Computed maximum atomic spin moment and density of states near the Fermi level for crystals that contain zinc

Listed below are 13 crystals that contain zinc with their maximum atomic spin moment and density of states near the Fermi level, all calculated with PBEsol using Quantum ESPRESSO.

| crystal | max. spin moment of an atom (μB) | DOS within 0.2 eV of the Fermi level (states/eV per atom) |
|---|---|---|
| ZnCo3PdPt3 (P4mm) | 2.0 | 0.997 |
| ZnFeCo2Ni4 (Pmm2) | 2.7 | 0.855 |
| TiMnZnPb (Pmm2) | 3.0 | 0.831 |
| Mn6ZnAlC2 (P4/mmm) | 2.0 | 0.810 |
| Ca2MnZnO6 (P4/mmm) | 1.6 | 0.780 |
| Mn6ZnGeC2 (P4/mmm) | 1.9 | 0.775 |
| Mn2Zn2N (Cmmm) | 1.5 | 0.739 |
| CaMnZn2 (P4/nmm) | 3.0 | 0.710 |
| Mn2ZnAl (P4/mmm) | 2.5 | 0.686 |
| Mn4Zn5Ni (Cmmm) | 2.7 | 0.604 |
| ZnCd2CuO4 (P3m1) | 0.4 | 0.417 |
| Zn4CuO5 (I-4m2) | 0.6 | 0.288 |
| MnZnCd2O4 (P3m1) | 3.7 | 0.088 |

Sorting by the density of states near the Fermi level gives no clear order in the maximum atomic spin moment. The mean density of states near the Fermi level is 0.393 states/eV per atom for the 4 crystals that contain oxygen and 0.779 states/eV per atom for the others. The highest density of states near the Fermi level in the table belongs to ZnCo3PdPt3, at 0.997 states/eV per atom, and the lowest to MnZnCd2O4, at 0.088 states/eV per atom.